Crystals of three elements: calculated Debye temperature and Young's modulus

The Debye temperature and Young's modulus given here for 10 crystals of three elements are results of PET-OMAD-S calculations run in UPET 0.3.1.

\begin{tabular}{lrr}
\hline
crystal & elastic Debye temperature (K) & Young's modulus (GPa) \\
\hline
HfNbB4 (P6/mmm) & 716.49 & 464.52 \\
ZrGeO4 (Cmmm) & 635.15 & 267.17 \\
LaSc3N4 (Cmmm) & 613.18 & 251.32 \\
IrAsSe (P2\_13) & 383.99 & 246.91 \\
Al3Sb2P (P3m1) & 312.36 & 75.65 \\
ScAlIn2 (P4/mmm) & 291.12 & 90.57 \\
CaIn2Sn (P4/mmm) & 210.22 & 56.88 \\
K2SeBr6 (Fm-3m) & 142.32 & 17.77 \\
GaCd3Pt2 (Pn-3m) & 127.67 & 33.10 \\
La3ZnAg2 (P-3m1) & 111.95 & 20.40 \\
\hline
\end{tabular}

Most crystals with a higher Debye temperature also show a higher Young's modulus. Al3Sb2P has a higher Debye temperature than ScAlIn2, 312.36 K against 291.12 K. Its Young's modulus is nevertheless lower, 75.65 GPa against 90.57 GPa.